# Computed volume per atom and net spin moment per atom of crystals that contain cadmium

The table lists the volume per atom and net spin moment per atom of 9 crystals that contain cadmium, which we calculate with PBE+U in VASP 6.6.1.

```
crystal              volume per atom (Å³)  net moment per atom (μB)
Ta2Cd2Ni2O9 (P-3c1)                  12.3                      0.27
CdNi2F8 (I422)                       13.2                      0.18
ZnCrCdO4 (P4_322)                    12.0                      0.29
Ba2Cd3Fe7O14 (C2/m)                  14.2                      0.00
Nb2MnCdO7 (Ima2)                     13.3                      0.00
CdCo2O4 (spinel)                     10.7                      0.00
CdFeSi2O6 (C2/c)                     12.0                      0.40
Cr2Cd4O7 (P6_3/mmc)                  14.4                      0.46
RbGdCdSe3 (Cmcm)                     31.9                      0.00
```

The volume per atom does not follow the net spin moment per atom in any clear way here.